# Crystals that contain ruthenium: degree of spin polarisation near the Fermi level and net spin moment per atom

The degree of spin polarisation near the Fermi level and net spin moment per atom given here for 13 crystals that contain ruthenium are computed values. They come from r2SCAN+rVV10 calculations carried out with VASP 6.6.1. Structural relaxation was done separately, using PBEsol. The column for mean atomic mass needs no calculation. The formula of each crystal determines it.

```
crystal             mean atomic mass (u)  degree of spin polarisation (%)  net moment per atom (μB)
TiRuCN (P4/mmm)                     43.7                            19.27                      0.11
Sr2NbRuO6 (C2/m)                    46.5                            99.87                      0.10
RuWO5 (I4mm)                        52.1                            39.60                      0.21
Ba2NbRuO6 (P4/mmm)                  56.5                            71.73                      0.12
LaScRuBiO6 (R3)                     59.0                           100.00                      0.10
AlCoRu (Cmcm)                       62.3                            42.83                      0.84
FeRuBi2O6 (R3)                      67.1                             1.63                      0.49
Co4NiRu5 (P4/mmm)                   80.0                             8.15                      1.28
CoRu (P3m1)                         80.0                            22.14                      1.09
CoRu (R-3m)                         80.0                             9.48                      1.16
Co2Rh2Ru (I4/mmm)                   85.0                            30.89                      0.90
GdRu2Ge2 (I4/mmm)                  100.9                             4.62                      1.44
Co2Ir2Ru (I4/mmm)                  120.7                            30.33                      0.81
```

- Of all crystals listed, LaScRuBiO6 has the highest degree of spin polarisation near the Fermi level (100.00 %). FeRuBi2O6 has the lowest degree of spin polarisation near the Fermi level (1.63 %).
- In this table, the net spin moment per atom mostly falls as the degree of spin polarisation near the Fermi level rises. A few crystals may depart from this.
- An example against the trend is AlCoRu. Its degree of spin polarisation near the Fermi level of 42.83 % exceeds the 19.27 % of TiRuCN. Its net spin moment per atom of 0.84 μB is nonetheless larger than that of TiRuCN, which is 0.11 μB.
- Another exception is found for CoRu (P3m1) and FeRuBi2O6. The degree of spin polarisation near the Fermi level of CoRu (P3m1) is higher, at 22.14 % compared with 1.63 % for FeRuBi2O6. Yet the net spin moment per atom of CoRu (P3m1) is larger, at 1.09 μB compared with 0.49 μB.